### Table of work function, surface energy and mean nearest-neighbour distance: films with (010) faces that contain nitrogen

This table holds calculated work function, surface energy and mean nearest-neighbour distance for 7 films with (010) faces that contain nitrogen. The calculations were done in the unnamed plane-wave code at the r2SCAN level.

| crystal | crystal structure | film | work function (eV) | surface energy (J/m²) | mean nearest-neighbour distance (Å) |
|---|---|---|---|---|---|
| Ti2CN(010) | C2/m | 6.0 Å | 3.58 | 3.40 | 2.00 |
| HfTiNbN3(010) | Imm2 | 4.4 Å | 2.63 | 1.50 | 2.15 |
| TaNb2N3(010) | Amm2 | 5.9 Å | 4.25 | 3.22 | 2.11 |
| Ta2WCN2(010) | Amm2 | 17.5 Å | 4.28 | 3.58 | 2.18 |
| ZrTi2N3(010) | Immm | 8.8 Å | 2.45 | 1.50 | 2.09 |
| Nb4CN(010) | P2_1/m | 9.3 Å | 3.43 | 2.99 | 2.11 |
| TiNbCN(010) | C2/m | 7.7 Å | 3.45 | 3.10 | 2.08 |

There is a tendency for the surface energy to be higher when the work function is larger. One exception is TaNb2N3(010). Its work function is larger than that of Ti2CN(010) (4.25 eV against 3.58 eV), and still its surface energy, at 3.22 J/m², is lower than that of Ti2CN(010), at 3.40 J/m².